**Band gaps for a set of crystals that contain silver**

Using HSE12 as implemented in VASP 6.6.1, the band gaps of 6 crystals that contain silver were calculated. The results are shown below. Structural relaxation had been done earlier, with HSE06. Unlike the other columns, the mean atomic mass comes from the formula alone and not from the calculations.

```
crystal             band gap (eV)  mean atomic mass (u)
In2CuAgTe2Se2 (C2)           1.12                   102
AgInTe2 (I-42d)              1.25                   119
ZnCuAgSnSe4 (C2)             1.30                    84
ZnCuAgSnSe4 (I-4)            1.23                    84
ZnCuAgSnSe4 (P1)             1.31                    84
AgPbAsS3 (P2_1/c)            2.28                    81
```

At 2.28 eV, the band gap of AgPbAsS3 is the largest listed here. The smallest value, 1.12 eV, is that of In2CuAgTe2Se2. Taken as a whole, the table shows a tendency for the band gap to be smaller in crystals whose mean atomic mass is higher. Not every pair follows the pattern. For AgInTe2 and In2CuAgTe2Se2, the mean atomic masses are 119 u and 102 u, so AgInTe2 has the higher mean atomic mass, yet the band gaps are 1.25 eV and 1.12 eV, and the band gap of AgInTe2 is the larger one.